# Crystals that contain nickel: maximum atomic spin moment and density of states near the Fermi level

Given below: maximum atomic spin moment and density of states near the Fermi level of 10 crystals that contain nickel. All values were calculated with LAK, using VASP. Structures: relaxed with PBE before these calculations.

| crystal | max. spin moment of an atom (μB) | DOS within 0.2 eV of the Fermi level (states/eV per atom) |
|---|---|---|
| Ni2Pd (Immm) | 1.0 | 1.165 |
| Ni3Ag (Fm-3m) | 0.8 | 0.955 |
| CrFeNiPt (P4mm) | 3.2 | 0.707 |
| Fe2Ni2PdPt (P2/m) | 3.2 | 0.686 |
| FeNi2 (Cmmm) | 3.1 | 0.655 |
| MnAlNiAg (P4mm) | 3.7 | 0.550 |
| MnGaNiAg (P4mm) | 3.8 | 0.512 |
| MnNiP (P-62m) | 3.4 | 0.497 |
| MnInNiAg (P4mm) | 4.1 | 0.462 |
| MnFeNiPt (Pmmm) | 3.9 | 0.450 |

Crystals with a higher density of states near the Fermi level mostly have a smaller maximum atomic spin moment. An exception: the density of states near the Fermi level of CrFeNiPt is higher than that of FeNi2 (0.707 states/eV per atom against 0.655 states/eV per atom), but its maximum atomic spin moment is larger (3.2 μB against 3.1 μB).

These calculations do not show whether all of these crystals can be made. Some of them exist only on paper.